Crystals that contain phosphorus: density and band gap

Calculations with PBE+D3(BJ) in CP2K 2026.2 gave the density and band gap shown here. The set covers 10 crystals that contain phosphorus.

| crystal | structure | density (g/cm³) | band gap (eV) |
|---|---|---|---|
| Ga2InP3 | I-4m2 | 4.349 | 1.12 |
| In2CuPS2 | I-4m2 | 4.736 | 0.00 |
| ZnAl2P2I2 | Fmm2 | 3.849 | 0.75 |
| Al3InAs3P | Pm | 3.997 | 1.25 |
| SnP | WC type | 5.710 | 0.00 |
| In4As3P | P-43m | 5.282 | 0.00 |
| B4PN3 | Pmm2 | 2.319 | 1.30 |
| Ca4SbPO | I4mm | 3.333 | 1.14 |
| AlGa3P2N2 | P3m1 | 4.382 | 0.00 |
| AlBP2 | R3m | 2.641 | 0.51 |

In most cases, where the band gap is larger, the density is lower. The trend fails for Al3InAs3P against AlBP2. Band gap: 1.25 eV and 0.51 eV. Density: 3.997 g/cm³ and 2.641 g/cm³. The density of Al3InAs3P is higher despite the larger band gap.